This section looks at 7 films with (100) faces. For each of them, the electron affinity, ionisation energy and band gap were calculated with PBE, using CP2K 2026.2. Before these calculations, the crystal structures were relaxed with LDA, which is another method.

| crystal | crystal structure | film | electron affinity (eV) | ionisation energy (eV) | band gap (eV) |
|---|---|---|---|---|---|
| Sc2SeS2(100) | I-4m2 | 3.8 Å | 4.5 | 5.95 | 1.5 |
| ScIn3Te4(100) | I-42m | 8.3 Å | 4.4 | 5.01 | 0.6 |
| Si2GeSn(100) | Pmma | 8.0 Å, H-capped | 3.8 | 4.41 | 0.6 |
| ZrO2(100) | Pca2_1 | 5.2 Å | 3.4 | 7.30 | 3.9 |
| HfTiO4(100) | I-4m2 | 3.9 Å | 3.4 | 7.18 | 3.8 |
| RbGaF4(100) | I-4m2 | 11.1 Å | 3.3 | 8.40 | 5.1 |
| ZrHfO4(100) | Pmmn | 3.5 Å | 2.5 | 6.12 | 3.7 |

The ionisation energy ranges from 4.41 eV for Si2GeSn(100) up to 8.40 eV for RbGaF4(100). There is a general tendency for the band gap and the ionisation energy to rise together, so a larger band gap usually comes with a higher ionisation energy.